Crystals of space group P-31m that contain nitrogen compared by lattice parameter a and density

We calculate the lattice parameter a and density of 12 crystals of space group P-31m that contain nitrogen with PBEsol in VASP 6.6.1 and collect the values in the table below. Unlike the other columns, the mean atomic mass follows directly from the formula.

| crystal | a (Å) | density (g/cm³) | mean atomic mass (u) |
|---|---|---|---|
| Zr4Al2CN | 5.644 | 5.6 | 56 |
| Nb6C5N | 5.320 | 8.0 | 53 |
| Ta2N | 5.267 | 15.9 | 125 |
| Nb2N | 5.259 | 8.4 | 67 |
| V6PN2 | 5.147 | 5.8 | 41 |
| W2N | 5.134 | 17.4 | 127 |
| Ti2N | 5.121 | 5.1 | 37 |
| Mo2N | 5.105 | 9.5 | 69 |
| V6CN2 | 4.891 | 6.2 | 38 |
| V2N | 4.853 | 6.3 | 39 |
| Cr2N | 4.717 | 7.0 | 39 |
| Fe2N | 4.664 | 7.7 | 42 |

In most pairs of crystals, the one with the higher density also has the higher mean atomic mass. Cr2N breaks the pattern relative to Zr4Al2CN. Its density is higher (7.0 g/cm³ against 5.6 g/cm³), and still its mean atomic mass is lower (39 u against 56 u). Why is Zr4Al2CN less dense despite its heavier atoms? Each atom of Zr4Al2CN occupies 16.53 Å³, while an atom of Cr2N occupies 9.34 Å³, and this larger volume outweighs the higher mass. Along V2N 6.3 g/cm³, Nb2N 8.4 g/cm³, Ta2N 15.9 g/cm³, one element descends its group and the density rises step by step.